Crystals of space group Cmmm: lattice parameter c and band gap

The lattice parameter c and band gap given here for 6 crystals of space group Cmmm are computed values. They come from PBE+U calculations carried out with GPAW.

| crystal | c (Å) | band gap (eV) |
|---|---|---|
| Ti2GeO | 2.8478 | 0.0 |
| MnSnO4 | 3.1111 | 0.0 |
| MnPbO4 | 3.2090 | 0.0 |
| MgCdF4 | 3.2811 | 4.1 |
| ZnCdF4 | 3.3437 | 3.0 |
| CdCoF4 | 3.3655 | 2.1 |

The lattice parameter c generally increases with the band gap. This holds for most, though not necessarily all, of the crystals. MgCdF4 and CdCoF4 run against this trend. MgCdF4 has the larger band gap (4.1 eV against 2.1 eV). Yet its lattice parameter c is smaller, at 3.2811 Å against 3.3655 Å. Of all crystals listed, CdCoF4 has the largest lattice parameter c (3.3655 Å). Ti2GeO has the smallest lattice parameter c (2.8478 Å).